Table of Young's modulus, effective hole mass and longitudinal speed of sound for crystals that contain gallium

For 9 crystals that contain gallium, we calculated the Young's modulus, effective hole mass and longitudinal speed of sound with PBEsol, using VASP. The results are collected in the table.

| crystal | structure | Young's modulus (GPa) | hole mass (mₑ) | longitudinal speed of sound (km/s) |
|---|---|---|---|---|
| Al2Ga2SiO8 | C2/m | 254.2 | 3.3 | 8.38 |
| Al2GaB3N6 | P3m1 | 356.1 | 0.7 | 10.49 |
| Li2Ga2TeS3 | C2 | 49.6 | 0.5 | 4.29 |
| ScGaN2 | Cm | 164.3 | 0.3 | 7.04 |
| Al4GaP5 | Imm2 | 119.3 | 0.3 | 7.42 |
| Al2Ga2SbAs3 | Pmm2 | 94.7 | 0.3 | 5.00 |
| Sc2AlGaN4 | P4/mmm | 383.5 | 0.3 | 9.33 |
| ZnGa2Te4 | I-4 | 53.6 | 0.2 | 3.33 |
| Al2GaSb2As | Cm | 82.4 | 0.1 | 4.73 |

As a tendency, a crystal with a higher longitudinal speed of sound also has a higher Young's modulus. One exception is Al2GaB3N6, whose longitudinal speed of sound of 10.49 km/s is higher than the 9.33 km/s of Sc2AlGaN4, whilst its Young's modulus, 356.1 GPa, is lower than 383.5 GPa. The highest Young's modulus in the table belongs to Sc2AlGaN4 and the lowest Young's modulus to Li2Ga2TeS3.